## Calculated density and mean nearest-neighbour distance of crystals that contain phosphorus

The density and mean nearest-neighbour distance given here for 10 crystals that contain phosphorus were obtained by calculation, with PBEsol as the method and GPAW 26.7.0 as the code. No calculation is needed for the mean atomic mass, since it follows from the formula alone.

| crystal | structure | density (g/cm³) | mean nearest-neighbour distance (Å) | mean atomic mass (u) |
|---|---|---|---|---|
| AlPO4 | P3_121 | 2.6 | 1.58 | 20 |
| Li2FeP2S6 | P312 | 2.7 | 2.19 | 29 |
| GaCuPCl | R3m | 4.1 | 2.28 | 50 |
| Na6AsPS8 | P-4 | 2.5 | 2.39 | 31 |
| AlCuBi2P2 | C2 | 7.2 | 2.43 | 95 |
| TiP | P6_3/mmc | 4.4 | 2.44 | 39 |
| AlTlAsP | P3m1 | 5.6 | 2.45 | 84 |
| BaNi2AsP | I4mm | 6.4 | 2.47 | 72 |
| Nb2Cd3Sb2P2 | Cmm2 | 6.3 | 2.52 | 92 |
| LuYPCl | R3m | 6.5 | 2.70 | 83 |

In general, a larger mean nearest-neighbour distance goes along with a higher density in these crystals, with some exceptions. The comparison between Nb2Cd3Sb2P2 and AlCuBi2P2 departs from this pattern, since Nb2Cd3Sb2P2 has the larger mean nearest-neighbour distance, 2.52 Å against 2.43 Å, while its density is lower, 6.3 g/cm³ against 7.2 g/cm³.